## Table of ionisation energy, band gap and electron affinity for films with (111) faces

This table gives the ionisation energy, band gap and electron affinity of 17 films with (111) faces as calculated with HSE06@PBE in GPAW 26.7.0. All calculations start from structures that were relaxed earlier with PBE.

```
crystal,crystal structure,film,ionisation energy (eV),band gap (eV),electron affinity (eV)
CaF2(111),fluorite,6.4 Å,9.815,8.55,1.26
BaF2(111),fluorite,18.0 Å,9.003,8.08,0.92
PbF2(111),fluorite,13.8 Å,7.865,5.66,2.20
CdF2(111),fluorite,6.3 Å,9.958,5.18,4.77
Cd3Cl2F4(111),–,"10 Å, Cl at the surface",9.164,4.14,5.03
Cs2SnCl6(111),Fm-3m,12.4 Å,7.883,4.09,3.80
Tl2SnCl6(111),Fm-3m,17.8 Å,8.282,3.77,4.51
C(111),diamond,"6.2 Å, H-capped",4.416,3.67,0.75
Li2Te(111),antifluorite,11.3 Å,5.041,3.52,1.53
Rb2TeCl6(111),Fm-3m,18.3 Å,6.743,3.49,3.25
K2PtCl6(111),Fm-3m,17.3 Å,7.827,3.28,4.55
K2PdCl6(111),Fm-3m,5.7 Å,7.889,2.71,5.17
RbNaS(111),–,"9 Å, Na at the surface",4.871,2.52,2.35
SrH2(111),fluorite,16.9 Å,4.615,2.19,2.43
Si4H(111),–,"13 Å, H-capped, H at the surface",5.104,1.62,3.48
Si(111),diamond,"15.8 Å, H-capped",5.071,1.50,3.57
Cs2SnI6(111),Fm-3m,20.9 Å,6.342,1.11,5.23
```

- The band gap spans from 1.11 eV for Cs2SnI6(111) to 8.55 eV for CaF2(111).
- As a rule, where the ionisation energy is higher, the band gap is larger too.
- The tendency does not hold for Cs2SnI6(111) compared with C(111). With 6.342 eV its ionisation energy is higher than the 4.416 eV of C(111), while its band gap of 1.11 eV is smaller than 3.67 eV.
- Splitting the table into the 5 crystals that contain fluorine and the rest gives mean band gap values of 6.32 eV and 2.79 eV.
- BaF2(111) and Cd3Cl2F4(111) sit almost level in ionisation energy (9.003 eV and 9.164 eV), while their band gap values, 8.08 eV and 4.14 eV, are well apart.